# The mean nearest-neighbour distance, electron affinity, layer spacing and ionisation energy of sheets that contain arsenic

For 11 sheets that contain arsenic we tabulate the mean nearest-neighbour distance, electron affinity, layer spacing and ionisation energy. These are computed results, obtained with r2SCAN+D3(BJ) using VASP 6.6.1.

```
crystal    mean nearest-neighbour distance (Å)  electron affinity (eV)  layer spacing (Å)  ionisation energy (eV)
AsPO4                                   1.5754                    4.42             4.1312                     9.1
SbAsO4                                  1.7456                    2.78             5.3723                     6.7
As2O3                                   1.7818                    2.03             4.5067                     6.2
TiZnAs2S8                               2.1972                    5.54             6.1357                     6.2
As2S3                                   2.2629                    3.74             4.8792                     6.1
GeAsSe                                  2.3910                    3.79             5.9975                     5.9
B2AsN                                   1.5886                    3.68             4.5220                     5.5
As2Se3                                  2.4770                    4.40             6.8241                     5.2
GeAs                                    2.4423                    3.84             6.7990                     5.1
As2Te3                                  2.7025                    4.20             7.2814                     4.8
AsPTe3                                  2.6438                    4.11             7.2603                     4.6
```

There is a tendency, rather than a strict rule, for a larger mean nearest-neighbour distance to accompany a lower ionisation energy. The trend does not hold for TiZnAs2S8 and B2AsN. Although the mean nearest-neighbour distance of TiZnAs2S8 is larger (2.1972 Å against 1.5886 Å), its ionisation energy of 6.2 eV is higher than the 5.5 eV of B2AsN.

The crystals AsPO4 and B2AsN have nearly the same mean nearest-neighbour distance (1.5754 Å and 1.5886 Å) but clearly different ionisation energies (9.1 eV and 5.5 eV). For the ionisation energy, the extremes are AsPO4 (9.1 eV) and AsPTe3 (4.6 eV), the former being the highest and the latter the lowest.